# Computed lattice parameter a and Fermi velocity for crystals of the CsCl type

We calculated the lattice parameter a and Fermi velocity of 9 crystals of the CsCl type with vdW-DF-cx, using VASP, and list them in the following table.

```
crystal  a (Å)  mean Fermi velocity (×10⁵ m/s)
CaY       4.09                            2.42
TiCu      3.05                            2.87
FePt      3.02                            3.15
NbRu      3.15                            3.16
MoSb      3.29                            4.89
InMo      3.28                            5.15
AlRh      2.98                            5.17
TaMo      3.20                            7.97
SiSn      3.47                           14.48
```

Within these crystals, the Fermi velocity gives little guide to the lattice parameter a. Of all entries, CaY has the largest lattice parameter a, at 4.09 Å, and AlRh the smallest lattice parameter a, at 2.98 Å.